Here are 7 crystals of two elements with their minimum optical phonon frequency, maximum zone-centre phonon frequency without LO shift and mean nearest-neighbour distance, all calculated with PET-OMat-S+D3(BJ) in UPET 0.3.1.

```
crystal	min. optical phonon at Γ (cm⁻¹)	max. phonon at Γ, no LO shift (cm⁻¹)	mean nearest-neighbour distance (Å)
SnO2 (P4_2/mnm)	-45.4	723	2.080
AlSb (wurtzite)	43.8	325	2.663
In2S3 (R-3m)	-81.3	292	2.582
As2Se3 (C2/m)	58.0	246	2.518
In2Se3 (Cmc2_1)	30.6	228	2.625
InTe (R3m)	35.6	201	2.823
Sb2Te3 (Pnma)	12.8	167	2.910
```

SnO2 has the smallest mean nearest-neighbour distance, 2.080 Å, and Sb2Te3 the largest, 2.910 Å. Crystals with a higher maximum zone-centre phonon frequency without LO shift mostly have a smaller mean nearest-neighbour distance, though not without exception. AlSb and As2Se3 go against this: AlSb has the higher maximum zone-centre phonon frequency without LO shift (325 cm⁻¹ against 246 cm⁻¹), yet its mean nearest-neighbour distance is larger, 2.663 Å against 2.518 Å. Some frequencies in the table carry a minus sign. These are imaginary frequencies, and they show that the structure is not stable in this form.